Below are 8 point defects in crystals that contain zirconium. For each, the table gives maximum atomic spin moment and outward shift of the neighbours, calculated with PBE in Quantum ESPRESSO.

| crystal | crystal structure | defect | max. spin moment of an atom (μB) | mean outward shift of neighbours (Å) |
|---|---|---|---|---|
| ZrFe2PbO6 | R3 | Fe vacancy (site 2 of 2), cell of 29 atoms | 3.56 | 0.41 |
| ZrTiO4 | Pnc2 | Zr vacancy, cell of 23 atoms | 0.58 | 0.18 |
| ZrHfO4 | P-4m2 | Zr vacancy, cell of 23 atoms | 0.64 | 0.10 |
| Zr3HfO8 | P-4m2 | Zr vacancy (site 1 of 2), cell of 47 atoms | 0.62 | 0.10 |
| Sr5ZrTi4O15 | R-3m | Ti vacancy (site 1 of 2), cell of 24 atoms | 0.51 | 0.09 |
| BaZrO3 | I4/mcm | Ba vacancy, cell of 29 atoms | 0.13 | 0.07 |
| ZrTiVN3 | P3m1 | Zr-on-V antisite, cell of 24 atoms | 0.13 | 0.07 |
| ZrNi5 | F-43m | Ni-on-Zr antisite, cell of 24 atoms | 0.28 | -0.04 |

The Fe vacancy in ZrFe2PbO6 has the largest outward shift of the neighbours in the table, at 0.41 Å. The Ni-on-Zr antisite in ZrNi5 has the smallest outward shift of the neighbours, at -0.04 Å. Outward shift of the neighbours and maximum atomic spin moment tend to move together. Where the outward shift of the neighbours is larger, the maximum atomic spin moment is mostly larger. The Zr vacancy in ZrTiO4 goes against this. Its outward shift of the neighbours is larger than that of the Zr vacancy in ZrHfO4, 0.18 Å against 0.10 Å. Yet its maximum atomic spin moment is smaller: 0.58 μB against 0.64 μB.